**A table of net spin moment per atom, volume per atom and formation energy for crystals of three elements**

This table collects calculated net spin moment per atom, volume per atom and formation energy for 18 crystals of three elements, obtained with PBE+U in VASP 6.6.1. The mean atomic mass was not calculated with the method above. It follows from the chemical formula.

| crystal | structure | net moment per atom (μB) | volume per atom (Å³) | mean atomic mass (u) | formation energy (eV/atom) |
|---|---|---|---|---|---|
| Eu5Si2Bi2 | Cmce | 4.0 | 32.88 | 137.10 | -0.623 |
| Eu9PdW4 | P6_3/mmc | 5.0 | 31.88 | 157.82 | 0.367 |
| BaEu4Cl10 | I4/mmm | 1.9 | 29.81 | 73.31 | -2.899 |
| Gd4Ni2Sn5 | C2/m | 2.6 | 24.13 | 121.81 | -0.647 |
| LiEuRh | Pnma | 2.3 | 21.14 | 87.27 | -0.159 |
| EuCrAl3 | P6_3/mmc | 0.0 | 19.57 | 56.98 | -0.056 |
| Rb3Co2F7 | Fmm2 | 0.5 | 16.37 | 42.27 | -2.702 |
| Fe2Te3O9 | P6_3/m | 0.0 | 16.27 | 45.61 | -1.551 |
| V3MnF14 | C2/m | 0.2 | 16.14 | 26.32 | -3.022 |
| Cr3SbO7 | R3m | 0.8 | 13.37 | 35.43 | -1.887 |
| NaMn2F6 | P321 | 1.0 | 13.25 | 27.43 | -2.896 |
| Sc2CrO5 | Cmc2_1 | 0.2 | 12.57 | 27.74 | -3.195 |
| VBiO3 | Pnma | 0.4 | 12.52 | 61.58 | -2.082 |
| Gd2Fe12P7 | P-6 | 0.7 | 12.17 | 57.21 | -0.702 |
| MgFe2F8 | I422 | 0.0 | 11.74 | 26.18 | -2.757 |
| Sc3NiO6 | Cmc2_1 | 0.3 | 11.26 | 28.96 | -3.105 |
| FeRhO3 | Pnma | 0.0 | 10.29 | 41.35 | -1.326 |
| MnCo2O5 | C2/c | 0.0 | 10.07 | 31.60 | -1.425 |

Eu9PdW4 has the highest formation energy in the table, 0.367 eV/atom, and Sc2CrO5 has the lowest, -3.195 eV/atom. Crystals with a higher formation energy mostly have a higher mean atomic mass as well. An exception is MnCo2O5, whose formation energy of -1.425 eV/atom is higher than that of BaEu4Cl10 (-2.899 eV/atom), while its mean atomic mass, 31.60 u, is lower than that of BaEu4Cl10, 73.31 u. Grouping the crystals shows that the 4 which contain fluorine reach a mean formation energy of -2.844 eV/atom, against -1.378 eV/atom for the others.